I calculated the net spin moment per atom and mean nearest-neighbour distance for 11 films with (001) faces with LDA, using SIESTA 5.4.2, and list the results below.

```
crystal           crystal structure                     film  net moment per atom (μB)  mean nearest-neighbour distance (Å)
HfTiZn(001)                       –  11 Å, Hf at the surface                      0.00                               2.7207
CrGeTe2(001)                   Pnnm                    8.1 Å                      1.00                               2.7201
MnAu2(001)                   I4/mmm                   13.0 Å                      1.35                               2.7061
CoAg(001)                         –   8 Å, Co at the surface                      0.93                               2.5893
Mg2TiAl3Cu2(001)                  –  14 Å, Ti at the surface                      0.13                               2.5260
NiCu2Ag(001)                      –   9 Å, Ni at the surface                      0.00                               2.4445
Fe4Co(001)                   I4/mmm                   14.1 Å                      2.29                               2.3737
Co3Se4(001)                    C2/m                    5.3 Å                      0.10                               2.1976
Sr2CrO4(001)                 I4/mmm                    6.3 Å                      0.26                               2.0878
Hf3V2O10(001)                     –    8 Å, V at the surface                      0.13                               1.8908
VO2(001)                   P4_2/mnm                    4.2 Å                      0.11                               1.7928
```

For these crystals, mean nearest-neighbour distance and net spin moment per atom appear unrelated. Averaged over the 3 crystals that contain cobalt, the net spin moment per atom is 1.11 μB. For the rest it is 0.37 μB. Although the mean nearest-neighbour distance of HfTiZn(001) (2.7207 Å) is close to that of CrGeTe2(001) (2.7201 Å), their values of net spin moment per atom, 0.00 μB and 1.00 μB, are well separated.